## Table of band gap, electron affinity and ionisation energy for films with (11-20) faces

Here I have collected band gap, electron affinity and ionisation energy for 14 films with (11-20) faces. All values were calculated with PBE+D3, using CP2K. These calculations start from structures relaxed earlier with PBE.

```
crystal          crystal structure             film  band gap (eV)  electron affinity (eV)  ionisation energy (eV)
GaInSb2(11-20)                P3m1            6.8 Å           0.57                   4.309                    4.88
Al2GaSb3(11-20)               P3m1            8.8 Å           0.76                   3.990                    4.75
In3Sb2P(11-20)                P3m1            9.1 Å           0.79                   3.925                    4.72
Ca2NF(11-20)                  R-3m            3.5 Å           0.83                   1.730                    2.56
InAlSb2(11-20)                 R3m            9.1 Å           0.87                   3.838                    4.71
LiGaAsI(11-20)                 R3m           12.4 Å           1.09                   3.949                    5.03
RbLaO2(11-20)                 R-3m            5.6 Å           1.36                   1.352                    2.71
ZnGeO3(11-20)                  R3c            7.6 Å           1.46                   5.728                    7.18
Ge5Sn(11-20)                  P3m1  4.2 Å, H-capped           1.65                   3.382                    5.03
ZnAlInO4(11-20)                R3m            6.6 Å           1.72                   4.575                    6.29
CsGeBr3(11-20)                 R3m           12.0 Å           2.25                   3.459                    5.71
La2SO2(11-20)                P-3m1            8.1 Å           2.48                   1.609                    4.09
LaLuO3(11-20)                 P3m1            7.5 Å           2.76                   1.252                    4.01
LiMgH3(11-20)                  R3c            7.4 Å           3.09                   2.462                    5.55
```

ZnGeO3(11-20) has the highest ionisation energy here, at 7.18 eV, and Ca2NF(11-20) the lowest, at 2.56 eV. Crystals with a larger electron affinity tend to have a higher ionisation energy as well, though not in every case. Compare GaInSb2(11-20) and CsGeBr3(11-20): electron affinity 4.309 eV and 3.459 eV, ionisation energy 4.88 eV and 5.71 eV. Here the crystal with the larger electron affinity has the lower ionisation energy, against the trend. Taking the 3 crystals that contain lanthanum separately, their mean ionisation energy comes to 3.60 eV, while the others average 5.13 eV.